Calculated with r2SCAN in the unnamed plane-wave code, the gap between filled and empty levels, outward shift of the neighbours and maximum shift of a host atom of 9 point defects in crystals that contain niobium are summarized in the following table.

| crystal | crystal structure | defect | gap between filled and empty levels (eV) | mean outward shift of neighbours (Å) | max. shift of a host atom (Å) |
|---|---|---|---|---|---|
| Ba3Nb2ZnO9 | P-3m1 | Nb vacancy, cell of 29 atoms | 0.000 | 0.2 | 0.332 |
| YNbO4 | P2/c | Y vacancy, cell of 23 atoms | 0.791 | 0.2 | 0.305 |
| NbAlO4 | Pbcn | Nb-on-Al antisite, cell of 48 atoms | 0.311 | 0.1 | 0.254 |
| NbP | I4_1md | Nb-on-P antisite, +1% biaxial strain in the (001) plane, cell of 36 atoms | 0.000 | 0.1 | 0.218 |
| Li2TaNbO6 | R3 | Li-on-Ta antisite, cell of 40 atoms | 0.000 | 0.1 | 0.210 |
| Cs3NbO8 | I-42m | Cs vacancy (12-fold site), cell of 47 atoms | 0.000 | 0.1 | 0.220 |
| Y2TaNbO8 | C2 | Ta-on-Nb antisite, cell of 48 atoms | 4.209 | 0.0 | 0.037 |
| LiNbO2 | P6_3/mmc | Li-on-Nb antisite, cell of 32 atoms | 0.000 | 0.0 | 0.067 |
| NbReMoS6 | – | S vacancy (next to 2 Mo and 1 Nb), sheet, cell of 26 atoms | 0.968 | 0.0 | 0.074 |

Across the table, outward shift of the neighbours and maximum shift of a host atom broadly rise together.